**Computed density, net spin moment per atom and mean nearest-neighbour distance of selected crystals of space group P4/nmm that contain sulfur**

For 13 crystals of space group P4/nmm that contain sulfur, the density, net spin moment per atom and mean nearest-neighbour distance were calculated with PBEsol, using VASP 6.6.1, and are summarised in the table.

| crystal | density (g/cm³) | net moment per atom (μB) | mean nearest-neighbour distance (Å) |
|---|---|---|---|
| CrWS6 | 3.26 | 0.0 | 2.155 |
| LiFeSO | 3.68 | 1.1 | 2.174 |
| MnCoS | 6.08 | 1.3 | 2.276 |
| LiNdSO | 5.18 | 0.8 | 2.347 |
| LiPrSO | 5.07 | 0.5 | 2.352 |
| BaCoS2 | 5.37 | 0.0 | 2.447 |
| NaNdSO | 4.91 | 0.8 | 2.504 |
| LaCoPS | 6.17 | 0.1 | 2.526 |
| CeBiS2O | 6.80 | 0.1 | 2.532 |
| BaCrS2 | 4.58 | 1.0 | 2.540 |
| LaMnPS | 5.94 | 0.4 | 2.553 |
| NdInSO | 6.51 | 0.7 | 2.623 |
| ErS2 | 6.90 | 0.9 | 2.705 |

The largest mean nearest-neighbour distance in the table is found for ErS2 (2.705 Å), the smallest for CrWS6 (2.155 Å). A general tendency is seen: as the mean nearest-neighbour distance becomes larger, the density mostly becomes higher too. An exception is seen for BaCrS2 and MnCoS: BaCrS2 has the larger mean nearest-neighbour distance of the two (2.540 Å against 2.276 Å), yet its density is lower (4.58 g/cm³ against 6.08 g/cm³).